For 10 crystals that contain silicon, the table gives the band gap, density and volume per atom as calculated with PBEsol+U. The calculations were run in SIESTA. Unlike the other columns, the mean atomic mass was not calculated but taken from the formula.

| crystal | structure | band gap (eV) | density (g/cm³) | volume per atom (Å³) | mean atomic mass (u) |
|---|---|---|---|---|---|
| SiGeO4 | Cmmm | 2.551 | 5.20 | 8.758 | 27.5 |
| HfSiO4 | P2_1/c | 3.018 | 7.52 | 9.958 | 45.1 |
| SnSiO4 | P2_1/c | 1.608 | 5.85 | 9.980 | 35.1 |
| ZrSiO4 | P2_1/c | 2.459 | 5.05 | 10.048 | 30.6 |
| HfSiO4 | Cmmm | 1.689 | 7.38 | 10.146 | 45.1 |
| Si2N2O | Cmc2_1 | 5.236 | 2.81 | 11.840 | 20.0 |
| TiSi2O6 | C222 | 4.331 | 2.33 | 15.830 | 22.2 |
| ZrSi2O6 | C222 | 5.133 | 2.62 | 17.122 | 27.0 |
| TiSi3O8 | R3m | 4.319 | 1.88 | 19.124 | 21.7 |
| HfSi3O8 | R3m | 4.869 | 2.70 | 20.025 | 32.6 |

There is a general tendency for the mean atomic mass to fall as the band gap rises, though not in every case. This does not hold for HfSiO4 (P2_1/c) and ZrSiO4. Although HfSiO4 (P2_1/c) has a larger band gap, 3.018 eV against 2.459 eV, its mean atomic mass of 45.1 u is higher than the 30.6 u of ZrSiO4. Of ZrSi2O6 and TiSi3O8, ZrSi2O6 has the larger band gap, 5.133 eV to 4.319 eV, and still its mean atomic mass (27.0 u) is higher than that of TiSi3O8 (21.7 u). So this pair breaks the tendency too.